**Crystals that contain germanium: minimum optical phonon frequency, Poisson's ratio, longitudinal speed of sound and Debye temperature**

This table lists the minimum optical phonon frequency, Poisson's ratio, longitudinal speed of sound and Debye temperature of 7 crystals that contain germanium, as calculated with PET-OMat-S in UPET 0.3.1.

```
crystal     structure  min. optical phonon at Γ (cm⁻¹)  Poisson's ratio  longitudinal speed of sound (km/s)  elastic Debye temperature (K)
GeSn2Pb3         P3m1                            18.06            0.338                                 2.6                            126
Ge3Sn2Pb2C        R3m                            24.39            0.295                                 3.4                            198
Ge15Pb           P3m1                            23.73            0.225                                 4.2                            283
Ru2SiGe        P4/mmm                            95.14            0.313                                 6.1                            449
NbMoGe4        P4/mmm                           119.89            0.196                                 5.8                            466
Si5Ge3           Pmm2                            83.10            0.206                                 6.5                            468
VW2Si3Ge3        I4mm                            93.04            0.196                                 6.2                            513
```

With 119.89 cm⁻¹, NbMoGe4 has the highest minimum optical phonon frequency listed, while GeSn2Pb3 has the lowest at 18.06 cm⁻¹. As a rule, a higher minimum optical phonon frequency goes with a higher Debye temperature in this table, though not in every case. Not every pair follows this. For Ru2SiGe, the minimum optical phonon frequency is higher than for Si5Ge3 (95.14 cm⁻¹ against 83.10 cm⁻¹), but the Debye temperature is lower (449 K against 468 K). A further exception is NbMoGe4: its minimum optical phonon frequency of 119.89 cm⁻¹ is higher than the 93.04 cm⁻¹ of VW2Si3Ge3, yet its Debye temperature, 466 K, is lower than that of VW2Si3Ge3 (513 K). Of the crystals in the table, 3 contain lead. Their mean minimum optical phonon frequency is 22.06 cm⁻¹, while the remaining ones average 97.79 cm⁻¹.